# Mean nearest-neighbour distance, density and formation energy for a set of crystals that contain zirconium

For 7 crystals that contain zirconium, the mean nearest-neighbour distance, density and formation energy were calculated with MACE-MPA-0. The calculations were run in MACE, and the results are collected in the table below.

```
crystal     structure  mean nearest-neighbour distance (Å)  density (g/cm³)  formation energy (eV/atom)
CaZr2Pb2       P4/nmm                               3.0976            7.354                        0.03
ZrHfTi6Si8       Cmmm                               2.6216            5.292                       -0.52
Zr2TiSnTe8       P2/m                               2.8549            5.681                       -0.65
ZrHf3N2          Amm2                               2.2391           11.551                       -1.29
ZrHfTi4N6          Cm                               2.1180            7.197                       -1.75
ZrNbSi2O8       P-4m2                               1.8763            5.026                       -2.53
BaMgZrHfO6       Pmmm                               2.2379            6.098                       -3.05
```

A larger mean nearest-neighbour distance usually goes together with a higher formation energy in this table. The tendency does not hold for Zr2TiSnTe8 and ZrHfTi6Si8: Zr2TiSnTe8 has the larger mean nearest-neighbour distance, 2.8549 Å against 2.6216 Å, but a lower formation energy, -0.65 eV/atom against -0.52 eV/atom.

With mean nearest-neighbour distances of 2.2391 Å and 2.2379 Å, ZrHf3N2 and BaMgZrHfO6 are close in mean nearest-neighbour distance. In formation energy they are far apart, at -1.29 eV/atom and -3.05 eV/atom. The formation energy ranges from -3.05 eV/atom for BaMgZrHfO6 to 0.03 eV/atom for CaZr2Pb2.